The following 7 crystals of space group P4/mmm that contain nitrogen were calculated with PBEsol+DMFT in w2dynamics, and the table reports their Sommerfeld coefficient, quasiparticle mass enhancement and maximum lasting d-shell moment. The crystal structures used here had previously been relaxed with r2SCAN. The DMFT results are for the paramagnetic state at 600 K.

```
crystal    Sommerfeld coefficient γ (mJ/(K²·mol of atoms))  mass enhancement  max. lasting moment of a d shell (μB)
TiAlN2                                                 0.8               1.2                                    0.1
ZrHf2NbN4                                              0.9               1.1                                    0.1
HfTi2NbN4                                              1.1               1.2                                    0.1
ZrTi2NbN4                                              1.1               1.2                                    0.1
ZrTiN2                                                 1.2               1.2                                    0.1
HfNbMo2N4                                              1.7               1.2                                    0.3
TiVN2                                                  4.7               2.8                                    1.3
```

The maximum lasting d-shell moments and Sommerfeld coefficients broadly follow each other: where the maximum lasting d-shell moment is larger, the Sommerfeld coefficient is mostly larger too. The largest Sommerfeld coefficient in the table belongs to TiVN2 (4.7 mJ/(K²·mol of atoms)), and the smallest to TiAlN2 (0.8 mJ/(K²·mol of atoms)).